Using the unnamed code with r2SCAN+D4, the elastic constant C12, elastic constant C11, shear modulus and elastic constant C44 were calculated for 10 crystals of two elements, and the table below presents them side by side.

```
crystal    structure  C12 (GPa)  C11 (GPa)  shear modulus (GPa)  C44 (GPa)
AgBr     zinc blende       33.6       34.8                 1.65        3.1
CuBr     zinc blende       48.1       60.0                10.94       16.4
CdTe     zinc blende       36.4       52.8                13.93       19.8
CdS      zinc blende       56.5       74.2                16.65       25.4
NaH        rock salt       11.8       50.1                22.05       24.2
InAs     zinc blende       47.0       84.4                28.99       38.8
AlAs     zinc blende       57.3      118.4                45.16       58.7
LiH        rock salt       12.1       85.1                45.40       52.5
GaAs     zinc blende       52.4      119.9                48.34       61.5
BAs      zinc blende       68.8      293.9               139.27      160.6
```

The elastic constant C11 ranges from 34.8 GPa for AgBr up to 293.9 GPa for BAs, so these two crystals mark the lowest and the highest elastic constant C11 in the table. If we order the crystals by elastic constant C11, we see that those with a higher elastic constant C11 mostly also have a higher elastic constant C44, though not in every case. Compare CuBr with NaH: CuBr has the higher elastic constant C11, 60.0 GPa against 50.1 GPa, while its elastic constant C44 of 16.4 GPa is lower than the 24.2 GPa of NaH. If we separate out the 4 crystals that contain arsenic, their mean elastic constant C11 is 154.2 GPa, while the others average 59.5 GPa. No simple group trend appears in BAs 293.9 GPa, AlAs 118.4 GPa, GaAs 119.9 GPa, InAs 84.4 GPa: as one element moves down its group, the elastic constant C11 goes up at some steps and down at others.